## Minimum direct gaps for a set of crystals of four elements

For 10 crystals of four elements, the minimum direct gaps were calculated with HSE06 using VASP 6.6.1, and the results are collected in the table below. The calculations were performed on crystal structures that had first been relaxed with PBEsol. Unlike the other columns, the mean atomic mass is not calculated but is determined by the formula alone.

```
crystal	structure	minimum direct gap (eV)	mean atomic mass (u)
SnPb2Te2S	P-3m1	0.6	137
TaPb2AsO6	Pmm2	1.4	77
Ba2TaBiO6	C2/m	3.5	76
BaZr2PbO6	Amm2	5.1	62
BaTi2PbO6	Pm	3.2	54
Cs2NaInF6	Fm-3m	7.8	52
YInCu2O4	P-3m1	2.8	49
MgZn4SeS4	R3m	2.9	49
CaZn2CdO4	Amm2	2.4	43
KInH2O2	Pm	0.7	31
```

Within this table, the minimum direct gap and the mean atomic mass show no clear relation to each other. Among these crystals, the minimum direct gap is largest for Cs2NaInF6 (7.8 eV) and smallest for SnPb2Te2S (0.6 eV).